How films with (110) faces compare in work function, mean nearest-neighbour distance and density of states near the Fermi level

This table gathers 10 films with (110) faces and gives the work function, mean nearest-neighbour distance and density of states near the Fermi level of each, as LDA predicts them in the unnamed plane-wave code.

\begin{tabular}{lrrrrr}
\hline
crystal & crystal structure & film & work function (eV) & mean nearest-neighbour distance (Å) & DOS within 0.2 eV of the Fermi level (states/eV per atom) \\
\hline
MnRhP4(110) & P2/m & 9.7 Å & 5.269 & 2.2056 & 0.528 \\
RuSi(110) & CsCl type & 10.2 Å & 5.238 & 2.4559 & 0.385 \\
Co2Ni2Pd(110) & I4mm & 7.1 Å & 5.200 & 2.3643 & 1.259 \\
Al2CoNi(110) & P4/mmm & 7.9 Å & 5.028 & 2.3883 & 0.585 \\
Fe3CoB2(110) & Fmm2 & 5.3 Å & 4.807 & 2.0186 & 0.874 \\
Ni3Sn2Sb2(110) & C2/m & 11.3 Å & 4.592 & 2.4905 & 0.360 \\
TiAg(110) & P4/nmm & 8.0 Å & 4.284 & 2.7396 & 1.143 \\
MnZn3Sn2S6(110) & – & 7 Å, Sn at the surface & 4.027 & 2.4711 & 0.229 \\
Ta2Nb4C3(110) & C2/m & 11.9 Å & 3.888 & 2.1198 & 0.555 \\
LaNiSi(110) & I4\_1md & 4.4 Å & 3.200 & 2.3601 & 0.877 \\
\hline
\end{tabular}

No crystal here has a density of states near the Fermi level above that of Co2Ni2Pd(110), 1.259 states/eV per atom, and none falls below that of MnZn3Sn2S6(110), 0.229 states/eV per atom. In these crystals, the mean nearest-neighbour distance does not follow the density of states near the Fermi level in any clear way. Split the table in two: 3 crystals contain cobalt and average a density of states near the Fermi level of 0.906 states/eV per atom, and the remaining ones average 0.582 states/eV per atom.